**Calculated maximum atomic spin moment and maximum gap near the Fermi level for point defects in crystals that contain oxygen**

Below are the maximum atomic spin moment and maximum gap near the Fermi level for 7 point defects in crystals that contain oxygen, calculated with PBEsol+D3 as implemented in SIESTA 5.4.2. The geometries used here come from an earlier relaxation with r2SCAN.

| crystal | crystal structure | defect | max. spin moment of an atom (μB) | max. gap near the Fermi level (eV) |
|---|---|---|---|---|
| BPO4 | I-4 | P vacancy, cell of 29 atoms | 0.222 | 4.61 |
| MgSiO3 | C2/c | Sb-doped, cell of 60 atoms | 0.297 | 2.47 |
| Cs2Al2As2O7 | Imm2 | N-doped, cell of 26 atoms | 0.750 | 2.76 |
| LaGaO3 | R-3c | Ga vacancy, cell of 29 atoms | 0.402 | 3.44 |
| SbAsO4 | – | N-doped, sheet, cell of 24 atoms | 0.734 | 2.42 |
| In2O3 | R-3c | 12.5% Cd | 0.160 | 0.81 |
| Na7Al3O8 | P-1 | Al vacancy (site 1 of 3), cell of 35 atoms | 0.879 | 2.35 |

Comparing the maximum atomic spin moment with the maximum gap near the Fermi level row by row, no consistent pattern shows up. The maximum gap near the Fermi level is largest for the P vacancy in BPO4, at 4.61 eV, and smallest for In2O3 with 12.5% Cd, at 0.81 eV.